## Crystals of three elements: calculated shear modulus, maximum zone-centre phonon frequency without LO shift and elastic constant C12

We report the shear modulus, maximum zone-centre phonon frequency without LO shift and elastic constant C12 of 11 crystals of three elements. Every value results from a calculation with PET-OMat-S in UPET 0.3.1.

| crystal | structure | shear modulus (GPa) | max. phonon at Γ, no LO shift (cm⁻¹) | C12 (GPa) |
|---|---|---|---|---|
| RuMo5N6 | P-3m1 | 179.2 | 533.83 | 211.5 |
| Ni2PdPt | I-4m2 | 65.8 | 228.31 | 178.6 |
| TiAl3Co4 | Im-3m | 70.1 | 364.08 | 148.8 |
| Ti3NbN4 | I4/mmm | 147.9 | 573.31 | 142.7 |
| Ge5SnN8 | R-3m | 144.0 | 762.86 | 100.8 |
| Mn3GaN | Pm-3m | 71.5 | 586.43 | 93.6 |
| Al10NiW | P312 | 49.0 | 391.92 | 74.0 |
| Al4CdPt | R-3m | 26.1 | 279.54 | 69.2 |
| MgZn4Se5 | R3m | 24.3 | 311.50 | 36.3 |
| CaPbTe2 | R-3m | 21.2 | 167.81 | 19.0 |
| Tl3BrCl2 | P-6m2 | 5.0 | 148.53 | 14.9 |

The table spans shear modulus values between 5.0 GPa, for Tl3BrCl2, and 179.2 GPa, for RuMo5N6. The elastic constant C12 and the shear modulus follow a common trend: where the elastic constant C12 is higher, the shear modulus is usually higher too.

Compared with Ge5SnN8, Ni2PdPt has a higher elastic constant C12 (178.6 GPa against 100.8 GPa), yet a lower shear modulus (65.8 GPa against 144.0 GPa), contrary to the trend. For the 4 entries that contain nitrogen, the average shear modulus comes to 135.7 GPa, while the remaining entries average 37.4 GPa.